### Comparing density, volume per atom and formation energy across crystals that contain tungsten

All values in the table are calculated results: the density, volume per atom and formation energy of 17 crystals that contain tungsten, obtained with r2SCAN+D3(BJ) in GPAW 26.7.0.

| crystal | structure | density (g/cm³) | volume per atom (Å³) | formation energy (eV/atom) |
|---|---|---|---|---|
| WTeSe | Pm | 9.366 | 23.072 | −0.3551 |
| W2Te3Se | Pm | 9.279 | 24.738 | −0.2245 |
| WAsI | Pm | 9.014 | 23.682 | 0.1592 |
| W2Se3S | R3m | 8.867 | 19.871 | −0.7224 |
| WSeS | P3m1 | 8.519 | 19.158 | −0.8108 |
| WMoTe4 | P2_1/m | 8.503 | 25.719 | −0.2200 |
| NbW3Se8 | Pmm2 | 8.503 | 20.770 | −0.7129 |
| WMoTe4 | Pmn2_1 | 8.483 | 25.780 | −0.2208 |
| TaNbW2Se7S | Pm | 8.101 | 20.948 | −0.8206 |
| WMoSe4 | Pmma | 8.049 | 20.481 | −0.6970 |
| Nb2W2Se7S | Pm | 7.537 | 20.900 | −0.8329 |
| TaNbW2Se4S4 | Pm | 7.518 | 19.983 | −0.9629 |
| W2Mo2TeSe3S4 | Pm | 7.384 | 19.722 | −0.8022 |
| HfWSeS3 | P3m1 | 7.250 | 20.519 | −1.1796 |
| Nb2W2TeSe2S5 | Pm | 6.792 | 20.359 | −0.9382 |
| TiWSe2S2 | P-6m2 | 6.366 | 19.727 | −1.0314 |
| WMo2S6 | P-6m2 | 5.691 | 18.419 | −1.0434 |

Looking at the volume per atom, the two ends are WMoTe4 (Pmn2_1) (25.780 Å³) and WMo2S6 (18.419 Å³). When we compare the volume per atom with the formation energy, we see that a larger volume per atom usually comes with a higher formation energy.

HfWSeS3 and WSeS depart from this pattern. The volume per atom is larger for HfWSeS3 (20.519 Å³) than for WSeS (19.158 Å³), yet the formation energy of HfWSeS3, at −1.1796 eV/atom, is lower than the −0.8108 eV/atom found for WSeS. We split the table into the 10 crystals that contain sulfur and the others. The mean volume per atom is 19.961 Å³ for the first group and 23.463 Å³ for the second.